# Phosphorus-doped crystals: change in volume per atom and substitution energy

For 7 phosphorus-doped crystals, we calculated the change in volume per atom and substitution energy. The calculations used PBEsol and were carried out in VASP 6.6.1.

| crystal | crystal structure | defect | change in volume (%) | substitution energy (eV) |
|---|---|---|---|---|
| NaInSe2 | R-3m | P-doped, cell of 28 atoms | −0.52 | 2.3 |
| VSi3C4 | P3m1 | P-doped, cell of 32 atoms | 3.59 | 1.5 |
| Cd2TeSe | R3m | P-doped, cell of 28 atoms | −1.26 | 1.7 |
| MgZnSe2 | P3m1 | P-doped, cell of 36 atoms | −0.63 | 2.3 |
| InAgO2 | R-3m | P-doped, cell of 28 atoms | 3.78 | 4.4 |
| MgTiO3 | C2/m | P-doped, cell of 30 atoms | 3.65 | 7.1 |
| Cd3TeSeS | P3m1 | P-doped, cell of 24 atoms | −3.07 | 1.1 |

The change in volume per atom and the substitution energy mostly move together. A larger change in volume per atom usually comes with a higher substitution energy. The tendency does not hold for P-doped VSi3C4 and P-doped MgZnSe2. Of the two, P-doped VSi3C4 has the larger change in volume per atom, at 3.59 % compared with −0.63 %. But its substitution energy of 1.5 eV is lower than the 2.3 eV of P-doped MgZnSe2. By change in volume per atom, P-doped VSi3C4 and P-doped MgTiO3 are close to twins, at 3.59 % and 3.65 %. By substitution energy, they are clearly apart, at 1.5 eV and 7.1 eV.

All defects here are neutral. Their energies assume that atoms are exchanged with the pure elements.